### Calculated density, formation energy and effective electron mass of crystals of space group P3m1 that contain iodine

Calculations with rev-vdW-DF2, carried out in VASP, give the density, formation energy and effective electron mass of the 7 crystals of space group P3m1 that contain iodine listed below.

```json
[
  {"crystal": "Ag2PbPI", "density (g/cm³)": 7.264, "formation energy (eV/atom)": -0.15, "electron mass (mₑ)": 0.152},
  {"crystal": "Ge3SnI8", "density (g/cm³)": 5.074, "formation energy (eV/atom)": -0.69, "electron mass (mₑ)": 0.299},
  {"crystal": "SnPb2I6", "density (g/cm³)": 5.700, "formation energy (eV/atom)": -0.90, "electron mass (mₑ)": 0.338},
  {"crystal": "SnPb3I8", "density (g/cm³)": 5.788, "formation energy (eV/atom)": -0.91, "electron mass (mₑ)": 0.354},
  {"crystal": "Ca3SnI8", "density (g/cm³)": 4.311, "formation energy (eV/atom)": -1.68, "electron mass (mₑ)": 0.408},
  {"crystal": "Sr3SnI8", "density (g/cm³)": 4.391, "formation energy (eV/atom)": -1.72, "electron mass (mₑ)": 0.434},
  {"crystal": "Ba3SnI8", "density (g/cm³)": 4.447, "formation energy (eV/atom)": -1.75, "electron mass (mₑ)": 0.502}
]
```

A tendency can be seen for the density to be higher in crystals whose formation energy is higher. Against this trend, Ge3SnI8 has a higher formation energy than SnPb3I8 (−0.69 eV/atom and −0.91 eV/atom), but a density that is lower, 5.074 g/cm³ as opposed to 5.788 g/cm³. Among these crystals, the highest density belongs to Ag2PbPI (7.264 g/cm³) and the lowest density to Ca3SnI8 (4.311 g/cm³). Each step of the series Ca3SnI8 4.311 g/cm³, Sr3SnI8 4.391 g/cm³, Ba3SnI8 4.447 g/cm³, in which one element is exchanged for the next heavier member of its group, brings a rise in density.